Using PBEsol as implemented in VASP 6.6.1, the density and volume per atom of 17 crystals that contain caesium were calculated. The results are shown below. The column for mean atomic mass needs no calculation, since it follows from the chemical formula.

```json
[
  {"crystal": "CsMg3", "structure": "Pmm2", "density (g/cm³)": 2.38, "volume per atom (Å³)": 35.96, "mean atomic mass (u)": 51},
  {"crystal": "Cs2InAgCl6", "structure": "Fm-3m", "density (g/cm³)": 4.16, "volume per atom (Å³)": 27.96, "mean atomic mass (u)": 70},
  {"crystal": "Cs2NaScCl6", "structure": "Fm-3m", "density (g/cm³)": 3.21, "volume per atom (Å³)": 28.30, "mean atomic mass (u)": 55},
  {"crystal": "CsPbP", "structure": "P4/nmm", "density (g/cm³)": 5.93, "volume per atom (Å³)": 34.61, "mean atomic mass (u)": 124},
  {"crystal": "CsPbCl3", "structure": "P4/mmm", "density (g/cm³)": 4.17, "volume per atom (Å³)": 35.57, "mean atomic mass (u)": 89},
  {"crystal": "CsGeBr3", "structure": "R3m", "density (g/cm³)": 4.46, "volume per atom (Å³)": 33.19, "mean atomic mass (u)": 89},
  {"crystal": "CsH", "structure": "P6_3mc", "density (g/cm³)": 2.80, "volume per atom (Å³)": 39.69, "mean atomic mass (u)": 67},
  {"crystal": "CsCl", "structure": "zinc blende", "density (g/cm³)": 2.49, "volume per atom (Å³)": 56.15, "mean atomic mass (u)": 84},
  {"crystal": "Cs3Bi", "structure": "Fm-3m", "density (g/cm³)": 5.20, "volume per atom (Å³)": 48.51, "mean atomic mass (u)": 152},
  {"crystal": "CsI", "structure": "Pm", "density (g/cm³)": 4.53, "volume per atom (Å³)": 47.62, "mean atomic mass (u)": 130},
  {"crystal": "CsCl", "structure": "rock salt", "density (g/cm³)": 3.41, "volume per atom (Å³)": 41.01, "mean atomic mass (u)": 84},
  {"crystal": "CsBa3", "structure": "Fm-3m", "density (g/cm³)": 3.45, "volume per atom (Å³)": 65.55, "mean atomic mass (u)": 136},
  {"crystal": "CsH", "structure": "P6_3/mmc", "density (g/cm³)": 3.03, "volume per atom (Å³)": 36.65, "mean atomic mass (u)": 67},
  {"crystal": "CsK3", "structure": "Cu3Au type", "density (g/cm³)": 1.30, "volume per atom (Å³)": 80.10, "mean atomic mass (u)": 63},
  {"crystal": "CsTlO2", "structure": "P6_3/mmc", "density (g/cm³)": 8.55, "volume per atom (Å³)": 17.93, "mean atomic mass (u)": 92},
  {"crystal": "CsPbP", "structure": "P1", "density (g/cm³)": 5.15, "volume per atom (Å³)": 39.86, "mean atomic mass (u)": 124},
  {"crystal": "CsK2AlF6", "structure": "Fm-3m", "density (g/cm³)": 3.15, "volume per atom (Å³)": 18.57, "mean atomic mass (u)": 35}
]
```

At 8.55 g/cm³, the density of CsTlO2 is the highest listed here. The lowest value, 1.30 g/cm³, is that of CsK3. Where the density is higher, the mean atomic mass is mostly higher as well. For Cs2NaScCl6 (density 3.21 g/cm³, mean atomic mass 55 u) and CsCl (zinc blende) (density 2.49 g/cm³, mean atomic mass 84 u), the tendency fails: the higher density belongs to Cs2NaScCl6, yet its mean atomic mass is lower. Density is the mean atomic mass divided by the volume per atom. For CsCl (zinc blende) the volume per atom is 56.15 Å³, and for Cs2NaScCl6 it is 28.30 Å³. The extra room taken by each atom of CsCl (zinc blende) makes it the less dense crystal even though its atoms are heavier. A further case of this kind is CsTlO2 compared with CsBa3. Although CsTlO2 has the higher density of the two, at 8.55 g/cm³ against 3.45 g/cm³, its mean atomic mass is lower, at 92 u against 136 u. Each atom of CsBa3 takes up more room than one of CsTlO2 (65.55 Å³ against 17.93 Å³). Because density is mean atomic mass over volume per atom, this explains why CsBa3 is less dense despite its heavier atoms. With densities of 3.41 g/cm³ and 3.45 g/cm³, CsCl (rock salt) and CsBa3 are almost alike in this respect, yet their mean atomic masses of 84 u and 136 u are clearly apart.